The table below lists the density and volume per atom of 10 crystals that contain carbon. All values were calculated with PBE in VASP 6.6.1.

\begin{tabular}{lrrr}
\hline
crystal & structure & density (g/cm³) & volume per atom (Å³) \\
\hline
CoC2 & I4/mmm & 5.39 & 8.5 \\
PtC & zinc blende & 13.09 & 13.1 \\
ErInC & Pmmm & 8.71 & 18.7 \\
Pd3C & Cu3Au type & 10.09 & 13.6 \\
SiC2 & Pm & 1.76 & 16.4 \\
Hf5C3 & P3m1 & 9.39 & 20.5 \\
Sn3C & P6\_3/mmc & 6.30 & 24.2 \\
Bi4C & Im-3m & 9.97 & 28.2 \\
WC & P6/mmm & 12.99 & 12.5 \\
H3C2 & R-3m & 1.39 & 6.5 \\
\hline
\end{tabular}

The highest density in the table belongs to PtC (13.09 g/cm³), and the lowest to H3C2 (1.39 g/cm³). There is no clear connection here between the volume per atom and the density. The relation used here is that density equals the mean atomic mass divided by the volume per atom. When mass is given in u and volume in Å³, a factor of 1.6605 converts this to g/cm³.

Volumes calculated with PBE tend to be slightly larger than measured ones, which makes the densities slightly too low.